For 11 single layers that contain sulfur, mean nearest-neighbour distance and work function were calculated with PBEsol in GPAW 26.7.0, and the table gives the results.

| crystal | mean nearest-neighbour distance (Å) | work function (eV) |
|---|---|---|
| CrBiS4 | 2.40 | 6.175 |
| Nb3WSe4S4 | 2.47 | 5.715 |
| Hf2TeSe2S | 2.62 | 4.911 |
| ReWS4 | 2.38 | 4.356 |
| Nb4Se3S5 | 2.48 | 5.883 |
| Ti2Sn2Se7S | 2.53 | 5.767 |
| TiS2 | 2.40 | 5.744 |
| NbWTe3S | 2.58 | 5.009 |
| Ti3SnS8 | 2.43 | 6.018 |
| CoPS3 | 2.15 | 4.789 |
| NbSeS | 2.50 | 5.838 |

In these data, mean nearest-neighbour distance does not follow work function in any clear way. Split by whether they contain tungsten, the crystals give mean work functions of 5.027 eV for the 3 that do and 5.641 eV for the others. CrBiS4 has the largest work function in the table, 6.175 eV. The smallest belongs to ReWS4, with 4.356 eV.